### Calculated elastic constant C13, Young's modulus, elastic constant C12 and mean nearest-neighbour distance for a set of crystals that contain fluorine

The following table summarizes calculated elastic constant C13, Young's modulus, elastic constant C12 and mean nearest-neighbour distance for 14 crystals that contain fluorine. The calculations employed SevenNet-0 as implemented in SevenNet.

```
crystal    structure  C13 (GPa)  Young's modulus (GPa)  C12 (GPa)  mean nearest-neighbour distance (Å)
Rb2ClF        P4/mbm       4.49                  12.70       6.10                               2.9173
Cs2LiFeF6      P-3m1       7.73                  18.95      16.14                               2.2255
Cs2ClF          R-3m      11.81                  18.18      14.20                               3.2207
BaPbBr2F2       R-3m      22.28                  20.32      33.68                               2.9008
NaH6SeO6F         R3      26.26                  42.92      18.64                               1.1901
TlBiF4       P-42_1m      27.51                  22.08      26.75                               2.3237
RbHgCO3F       P-6m2      35.48                  40.19      44.96                               1.8438
NaH6SO6F          R3      36.79                  41.16      29.61                               1.1730
BaReF6          R-3m      36.81                  30.86      44.41                               2.0912
LiHg5O3F5        R3m      38.28                  23.12      49.48                               2.1600
SrCaF4        P4/mmm      42.11                  84.82      56.14                               2.4406
LuAgF4          R-3m      44.87                  54.88      65.76                               2.2510
Ca4OF6      P4_2/nmc      49.38                  92.44      53.47                               2.3086
CaHfO2F2         R3m      84.65                 148.85     109.48                               2.1590
```

With some exceptions, the crystals with a higher elastic constant C13 also show a higher elastic constant C12. One departure from the trend concerns TlBiF4 and BaPbBr2F2: the elastic constant C13 of TlBiF4 is higher (27.51 GPa versus 22.28 GPa), yet its elastic constant C12 (26.75 GPa) is lower than that of BaPbBr2F2 (33.68 GPa). The mean elastic constant C12 is 73.03 GPa for the 3 crystals that contain calcium and 31.79 GPa for all others.